**Table of surface energy and mean nearest-neighbour distance for films with (100) faces that contain molybdenum**

The table holds calculated surface energy and mean nearest-neighbour distance. It covers 17 films with (100) faces that contain molybdenum. The calculations used PET-OMAD-S in UPET 0.3.1.

\begin{tabular}{lrrrr}
\hline
crystal & crystal structure & film & surface energy (J/m²) & mean nearest-neighbour distance (Å) \\
\hline
MoP2(100) & C2/m & 14.7 Å & 1.70 & 2.3887 \\
Ti3MoSi2C6(100) & C2 & 4.8 Å & 1.75 & 1.8695 \\
TiMoN(100) & I-4m2 & 4.2 Å & 1.88 & 2.0196 \\
Ti2VMoN2(100) & Imm2 & 4.0 Å & 2.02 & 1.9732 \\
Ti2Mo2CN(100) & I-4m2 & 4.2 Å & 2.06 & 2.0382 \\
WMoSi4(100) & Cmmm & 4.6 Å & 2.24 & 2.5108 \\
Ti2Mo3(100) & C2/m & 19.0 Å & 2.27 & 2.6149 \\
VMoC(100) & I-4m2 & 6.2 Å & 2.35 & 2.0119 \\
HfTiMo2Si4(100) & C2/m & 12.5 Å & 2.40 & 2.4695 \\
Ni3Mo(100) & Pmmn & 6.3 Å & 2.48 & 2.4634 \\
CoMo2S4(100) & C2/m & 11.3 Å & 2.70 & 2.2494 \\
Ta2WMo2(100) & C2/m & 19.4 Å & 3.11 & 2.6731 \\
NbMo2(100) & Fmmm & 6.3 Å & 3.30 & 2.5905 \\
W2Mo3(100) & C2/m & 6.5 Å & 3.30 & 2.5868 \\
ReMo2(100) & Fmmm & 6.2 Å & 3.38 & 2.5419 \\
WMo(100) & Cmmm & 9.4 Å & 3.92 & 2.6316 \\
W5Mo(100) & C2/m & 9.5 Å & 4.28 & 2.6415 \\
\hline
\end{tabular}

In most cases a higher surface energy goes with a larger mean nearest-neighbour distance. This is a tendency, not a law. Compare VMoC(100) and MoP2(100). The surface energy of VMoC(100) is higher: 2.35 J/m² against 1.70 J/m². But its mean nearest-neighbour distance is smaller: 2.0119 Å against 2.3887 Å. Of all entries, Ta2WMo2(100) has the largest mean nearest-neighbour distance: 2.6731 Å. At the other end is Ti3MoSi2C6(100), with 1.8695 Å.